# Density and volume per atom in crystals of space group P4/mmm

We calculated the density and volume per atom of 14 crystals of space group P4/mmm. The method was PBE. The program was the unnamed code. The results are collected in the table below. One column is different from the others. The mean atomic mass comes from the formula, not from the calculations.

| crystal | density (g/cm³) | mean atomic mass (u) | volume per atom (Å³) |
|---|---|---|---|
| S | 2.1 | 32 | 25.3 |
| Sc2SiF2 | 2.2 | 31 | 23.9 |
| MgSc2C2 | 2.5 | 28 | 18.6 |
| KNa2Rh | 2.6 | 47 | 30.6 |
| La2O3 | 4.4 | 65 | 24.4 |
| Ti5AlN6 | 5.1 | 29 | 9.4 |
| GeAs5 | 5.3 | 75 | 23.5 |
| AlIn2Sb3 | 5.4 | 104 | 32.1 |
| BeSb | 5.4 | 65 | 20.2 |
| CoSiGe3 | 5.8 | 61 | 17.4 |
| ZnCd2TeO2 | 6.3 | 75 | 19.6 |
| LuScN2 | 8.2 | 62 | 12.5 |
| TaSnO | 8.2 | 105 | 21.2 |
| RbRu2Re3 | 11.7 | 141 | 19.9 |

Which crystal has the highest density? The answer is RbRu2Re3, with 11.7 g/cm³. The lowest density is found for S, with 2.1 g/cm³. A pattern appears when we sort by density. As the density becomes higher, the mean atomic mass mostly becomes higher. Some crystals may break the pattern. Take LuScN2 and AlIn2Sb3 as a counterexample. Their density values are 8.2 g/cm³ and 5.4 g/cm³. Their mean atomic mass values are 62 u and 104 u. So LuScN2 has the higher density, but its mean atomic mass is lower. The atoms of AlIn2Sb3 are heavier than those of LuScN2. Even so, AlIn2Sb3 is the less dense crystal. The reason is the room its atoms take up. The volume per atom is 32.1 Å³ for AlIn2Sb3 and 12.5 Å³ for LuScN2. Density is mean atomic mass divided by volume per atom, so the larger volume decides it. Likewise, CoSiGe3 and GeAs5 do not fit the tendency. The density of CoSiGe3, 5.8 g/cm³, is higher than the 5.3 g/cm³ of GeAs5. Even so, CoSiGe3 has the lower mean atomic mass. Its value is 61 u, while GeAs5 has 75 u. At first this result may look odd. The atoms of GeAs5 are heavier, but GeAs5 is less dense than CoSiGe3. The explanation is the volume per atom: 23.5 Å³ for GeAs5 and 17.4 Å³ for CoSiGe3. Density is mean atomic mass over volume per atom. So the extra room in GeAs5 accounts for its lower density. With PBE, calculated volumes are usually slightly above measured ones. This makes the densities slightly too low.